**Point defects in crystals that contain oxygen: calculated maximum shift of a host atom, maximum gap near the Fermi level and defect formation energy**

The table below lists the maximum shift of a host atom, maximum gap near the Fermi level and defect formation energy of 17 point defects in crystals that contain oxygen. All values were calculated with PBEsol in the unnamed code.

| crystal | crystal structure | defect | max. shift of a host atom (Å) | max. gap near the Fermi level (eV) | defect formation energy (eV) |
|---|---|---|---|---|---|
| Sr3TaAl3Si2O14 | P321 | O interstitial, cell of 47 atoms | 0.53 | 4.29 | 1.159 |
| AlGaO3 | R-3 | Ga vacancy, cell of 39 atoms | 0.18 | 3.89 | 9.243 |
| YNbO4 | P2/c | Y-on-Nb antisite, cell of 24 atoms | 0.35 | 3.53 | 3.755 |
| Zr2HfGeO8 | Pm | O vacancy (site 4 of 8), cell of 23 atoms | 0.85 | 3.47 | 3.554 |
| Si2GeSnO8 | P1 | O vacancy (site 6 of 8), cell of 23 atoms | 0.62 | 3.21 | 3.917 |
| NaLiTaNbO6 | R3 | Ta vacancy, cell of 39 atoms | 0.49 | 2.84 | 17.279 |
| SiGeSn2O8 | P2 | Ge-on-Si antisite, cell of 48 atoms | 0.10 | 2.04 | 2.951 |
| K3Ta2NbO9 | P4/mmm | O vacancy (site 1 of 4), cell of 29 atoms | 0.10 | 1.70 | 6.062 |
| CaMo2PbO8 | I-4 | O vacancy (site 2 of 2), cell of 23 atoms | 0.35 | 1.68 | 4.941 |
| MgZnO2 | P4/mmm | O vacancy (next to 4 Mg and 2 Zn), cell of 31 atoms | 0.21 | 1.50 | 5.592 |
| SiGeO4 | C2 | Si vacancy, cell of 35 atoms | 0.97 | 1.46 | 14.495 |
| SrAu2O4 | I4_1/a | Sr vacancy, cell of 27 atoms | 0.12 | 1.43 | 9.095 |
| InAgSe2O8 | C2/m | Se interstitial, cell of 37 atoms | 1.27 | 0.94 | 0.793 |
| Na2NiO2 | Immm | Na-on-Ni antisite, cell of 35 atoms | 0.29 | 0.82 | 0.356 |
| NaCoO2 | R-3m | Na vacancy, cell of 27 atoms | 0.10 | 0.76 | 1.504 |
| MnHO2 | P2_1/c | O vacancy (4-fold site), cell of 31 atoms | 0.34 | 0.41 | 4.036 |
| In2O3 | R3m | O vacancy (site 3 of 3), cell of 34 atoms | 0.30 | 0.22 | 3.155 |

The maximum shift of a host atom does not follow the maximum gap near the Fermi level in any clear way here. Averaged over the 3 crystals that contain tantalum, the maximum gap near the Fermi level comes to 2.94 eV, compared with 1.81 eV for the others. The crystals the Y-on-Nb antisite in YNbO4 and the O vacancy in Zr2HfGeO8 agree closely in maximum gap near the Fermi level (3.53 eV against 3.47 eV) but differ markedly in maximum shift of a host atom (0.35 Å against 0.85 Å).

The defect energies below are for neutral defects, with atoms exchanged with the pure elements.